Here are 12 carbon-doped crystals, each with its distance to the site's neighbours and change in volume per atom. The numbers come from calculations with SevenNet-l3i5, run in SevenNet.

```
crystal     crystal structure                                                              defect  mean distance to neighbours (Å)  change in volume (%)
BN                zinc blende                                           C-doped, cell of 54 atoms                           1.5705                 0.869
Si2Ge                   P-3m1                                           C-doped, cell of 24 atoms                           2.0399                -4.328
Y3Sc2Al2N7                R3m                                           C-doped, cell of 42 atoms                           2.2419                 0.183
ZrHfN2                 P4/nmm                                           C-doped, cell of 32 atoms                           2.2822                 0.456
HfN                 rock salt                                           C-doped, cell of 54 atoms                           2.2437                 0.289
GaIn3AsN3                  Cm  C-doped, +1% biaxial strain in the (11-20) plane, cell of 32 atoms                           2.1377                -0.665
HfTiN2                 P4/mmm                                           C-doped, cell of 32 atoms                           2.2022                 0.508
Al2GaN3                  P3m1                                           C-doped, cell of 48 atoms                           1.9236                 0.495
AlN                 rock salt                                           C-doped, cell of 32 atoms                           2.0118                -0.106
InAlN2                   P3m1                                           C-doped, cell of 36 atoms                           2.0968                 0.246
Al3B2As3P2                R3m                                           C-doped, cell of 30 atoms                           1.6172                -3.107
MgSnP2                   P3m1                                           C-doped, cell of 36 atoms                           2.3128                -2.951
```

Sorting the crystals by distance to the site's neighbours does not sort them by change in volume per atom in any recognisable way. Take C-doped Si2Ge and C-doped AlN. Their distance to the site's neighbours is almost equal, at 2.0399 Å and 2.0118 Å. Yet the change in volume per atom is -4.328 % for one and -0.106 % for the other.